Calculated mean nearest-neighbour distance, elastic constant C33 and longitudinal speed of sound of crystals of space group I4/mmm

For 13 crystals of space group I4/mmm, the mean nearest-neighbour distance, elastic constant C33 and longitudinal speed of sound were calculated with MEAM using LAMMPS and are given below. Only the chemical formula is needed for the mean atomic mass, so it is not a result of the calculations.

| crystal | mean nearest-neighbour distance (Å) | mean atomic mass (u) | C33 (GPa) | longitudinal speed of sound (km/s) |
|---|---|---|---|---|
| AlPd8 | 2.67 | 97.6 | 228.87 | 4.7 |
| Pd8Mo | 2.75 | 105.3 | 250.22 | 4.9 |
| CoCu2 | 2.54 | 62.0 | 216.14 | 5.2 |
| Ni2Pd | 2.54 | 74.6 | 230.79 | 5.3 |
| V4Pd5 | 2.70 | 81.8 | 238.63 | 5.4 |
| V8Pt | 2.62 | 67.0 | 247.37 | 5.6 |
| Co2Cu | 2.50 | 60.5 | 263.25 | 5.6 |
| FeNi2 | 2.47 | 57.7 | 311.37 | 5.7 |
| MnNi4 | 2.49 | 57.9 | 238.86 | 5.7 |
| Ni8W | 2.50 | 72.6 | 296.04 | 5.9 |
| FeCo8 | 2.47 | 58.6 | 277.88 | 6.0 |
| Co4Pd | 2.52 | 68.4 | 327.88 | 6.1 |
| Co3Pd2 | 2.57 | 77.9 | 504.46 | 6.6 |

Of the crystals listed, Co3Pd2 has the highest longitudinal speed of sound (6.6 km/s) and AlPd8 the lowest (4.7 km/s). In general, the elastic constant C33 is higher where the longitudinal speed of sound is higher. V4Pd5 does not follow this tendency: its longitudinal speed of sound is higher than that of Pd8Mo (5.4 km/s compared with 4.9 km/s), yet its elastic constant C33 is lower (238.63 GPa compared with 250.22 GPa). Of the crystals in the table, 5 contain cobalt. Their mean longitudinal speed of sound is 5.9 km/s, while the others average 5.4 km/s.